**Calculated mean nearest-neighbour distance, minimum direct gap and effective electron mass of sheets that contain cadmium**

Calculated values (r2SCAN, VASP) of the mean nearest-neighbour distance, minimum direct gap and effective electron mass for 6 sheets that contain cadmium follow.

| crystal | mean nearest-neighbour distance (Å) | minimum direct gap (eV) | electron mass (mₑ) |
|---|---|---|---|
| CdSnBi4Te8 | 3.02 | 0.5 | 0.1 |
| CdSnTe2 | 2.83 | 1.5 | 0.3 |
| CdSn3O4 | 2.16 | 1.7 | 2.5 |
| CdSnS2 | 2.50 | 2.4 | 0.4 |
| CdF2 | 2.26 | 4.6 | 0.5 |
| CdCl2 | 2.65 | 4.7 | 0.5 |

Crystals with a larger mean nearest-neighbour distance mostly have a smaller effective electron mass. CdCl2 and CdSnS2 do not fit. The mean nearest-neighbour distance is larger for CdCl2 (2.65 Å against 2.50 Å), while the effective electron mass of CdCl2 is larger (0.5 mₑ against 0.4 mₑ). Of all entries, CdSn3O4 has the largest effective electron mass, at 2.5 mₑ, and CdSnBi4Te8 the smallest, at 0.1 mₑ.